Table: minimum direct gaps of crystals of space group Cm

The table lists the minimum direct gaps of 13 crystals of space group Cm, calculated with LDA in GPAW 26.7.0. Before the present calculations, each structure was relaxed with r2SCAN. No calculation is needed for the mean atomic mass, which is fixed by the formula.

| crystal | mean atomic mass (u) | minimum direct gap (eV) |
|---|---|---|
| B6P5N | 19.48 | 1.76 |
| MgZnO2 | 30.42 | 2.06 |
| Al6AsP5 | 32.64 | 1.66 |
| Si7Ge | 33.65 | 0.55 |
| ScAl2Ga2InN6 | 36.44 | 2.17 |
| Zr2HfTiO8 | 44.73 | 3.01 |
| Al4As3P | 45.46 | 1.67 |
| Ga4InP5 | 54.86 | 1.27 |
| Zn2SeS | 60.45 | 1.36 |
| Ga2Se2S | 65.89 | 0.56 |
| Cu2HgSiTeSeS2 | 78.31 | 0.23 |
| Sn4Se5S3 | 80.49 | 0.28 |
| ZnHgS2 | 82.52 | 0.34 |

In general, a larger minimum direct gap goes with a lower mean atomic mass in this table. One exception is Zr2HfTiO8 compared with B6P5N. Its minimum direct gap of 3.01 eV exceeds the 1.76 eV of B6P5N, while its mean atomic mass of 44.73 u is higher than the 19.48 u of B6P5N.